**Maximum gap near the Fermi level and maximum atomic spin moment for a set of antimony-doped crystals**

I ran WC calculations in SIESTA for 10 antimony-doped crystals, and the table below gives the maximum gap near the Fermi level and maximum atomic spin moment that came out of them. The geometries come from an earlier relaxation with PBEsol, not from these calculations.

```
crystal    crystal structure                             defect  max. gap near the Fermi level (eV)  max. spin moment of an atom (μB)
K9Te3H2F               P-3m1         Sb-doped, cell of 30 atoms                               2.399                               0.7
In2SeS                     –  Sb-doped, sheet, cell of 32 atoms                               1.237                               0.4
MgZnSi2O6                 R3         Sb-doped, cell of 40 atoms                               2.793                               0.3
MgO                rock salt         Sb-doped, cell of 32 atoms                               3.055                               0.3
Si2N2O                Cmc2_1         Sb-doped, cell of 30 atoms                               2.231                               0.3
CdS                 wurtzite         Sb-doped, cell of 36 atoms                               0.633                               0.4
Ti2SnO6                   C2         Sb-doped, cell of 36 atoms                               2.214                               0.2
RbKTiCl6               F-43m         Sb-doped, cell of 36 atoms                               1.222                               0.2
Si3N4                   P31c         Sb-doped, cell of 28 atoms                               1.597                               0.3
MgTe                wurtzite         Sb-doped, cell of 36 atoms                               2.143                               0.5
```

The maximum gap near the Fermi level and the maximum atomic spin moment do not seem to be connected in any obvious way here. Among the crystals that contain oxygen, of which there are 4, the mean maximum gap near the Fermi level comes to 2.573 eV. The other crystals have a mean of 1.538 eV.